**Crystals of space group P6_3/mmc and their density of states near the Fermi level and volume per atom**

Calculations with PBE in Quantum ESPRESSO 7.5 provide the density of states near the Fermi level and volume per atom of 14 crystals of space group P6_3/mmc, which are given in the table below.

| crystal | DOS within 0.2 eV of the Fermi level (states/eV per atom) | volume per atom (Å³) |
|---|---|---|
| Pd | 2.32 | 15.42 |
| AlSb | 0.62 | 28.95 |
| VCoP2 | 0.59 | 12.74 |
| GaPb3 | 0.56 | 29.19 |
| CoPtSi | 0.56 | 12.61 |
| PdPtSi | 0.55 | 14.60 |
| In | 0.49 | 27.53 |
| Al | 0.40 | 16.50 |
| Li3Ag | 0.37 | 17.05 |
| Zr2AlC | 0.33 | 17.42 |
| Hf2InC | 0.25 | 17.84 |
| AlAs | 0.25 | 22.62 |
| Zr2CS | 0.20 | 15.49 |
| AlP | 0.15 | 19.89 |

No clear connection between the volume per atom and the density of states near the Fermi level can be seen among these crystals. The density of states near the Fermi level is highest for Pd, at 2.32 states/eV per atom, and lowest for AlP, at 0.15 states/eV per atom.

PBE usually gives volumes slightly larger than measured, and hence densities that are slightly too low.